Crystals of space group P-3m1 that contain tellurium and their density and lattice parameter a

The table below lists the density and lattice parameter a of 12 crystals of space group P-3m1 that contain tellurium, as calculated with rev-vdW-DF2 in VASP 6.6.1.

| crystal | density (g/cm³) | a (Å) |
|---|---|---|
| W2TeSe3 | 9.313 | 3.36 |
| Hf3Te2Se4 | 7.692 | 3.79 |
| Hf2TiTe6 | 7.547 | 3.87 |
| ZrWTeSe3 | 7.373 | 3.55 |
| TiWTe3S | 7.350 | 3.53 |
| PtSn4Te10 | 7.234 | 4.23 |
| MoSnTe4 | 7.100 | 3.80 |
| Cd3Te2Se | 7.033 | 4.19 |
| In2Ge2Te5 | 6.345 | 4.26 |
| Ge2Sb2Te5 | 6.287 | 4.28 |
| Ga2Ge2Te5 | 6.268 | 4.12 |
| Al2Ge2Te5 | 5.685 | 4.10 |

The lattice parameter a and the density tend to move in opposite directions: where the lattice parameter a is larger, the density is usually lower. Not every pair follows this pattern. For PtSn4Te10 the lattice parameter a is 4.23 Å and for Al2Ge2Te5 it is 4.10 Å, so PtSn4Te10 has the larger lattice parameter a, yet the density of PtSn4Te10, 7.234 g/cm³, is higher than the 5.685 g/cm³ of Al2Ge2Te5.